The mean nearest-neighbour distance and density of 9 crystals that contain strontium were calculated with MACE-MPA-0 in MACE 0.3.16, and the results are collected in the following table. The mean atomic mass is simply obtained from the formula of each crystal, not from the calculations.

```
crystal	structure	mean atomic mass (u)	mean nearest-neighbour distance (Å)	density (g/cm³)
SrZrRu6Si4	P6/mmm	75	2.53	7.578
SrCu2As2	I4/mmm	73	2.64	6.324
Sr6TeCN2	P4/mmm	69	2.75	4.329
SrCdOsO4	I4mm	65	2.10	7.870
Sr4WMoO8	Cmmm	54	2.13	6.016
Sr3ZrHfO7	I4mm	54	2.21	5.864
Sr2TaAlO6	Fm-3m	48	2.11	6.551
SrAl2PbO6	Imm2	44	2.00	6.639
SrSi6N8	Imm2	25	1.79	3.388
```

There is a general tendency for the mean atomic mass to be higher in crystals whose mean nearest-neighbour distance is larger, even if not every pair follows it. One exception is Sr6TeCN2 compared with SrZrRu6Si4. Its mean nearest-neighbour distance of 2.75 Å exceeds the 2.53 Å of SrZrRu6Si4, while its mean atomic mass of 69 u is lower than the 75 u of SrZrRu6Si4. Of all the crystals in the table, Sr6TeCN2 has the largest mean nearest-neighbour distance, 2.75 Å, and SrSi6N8 the smallest, 1.79 Å.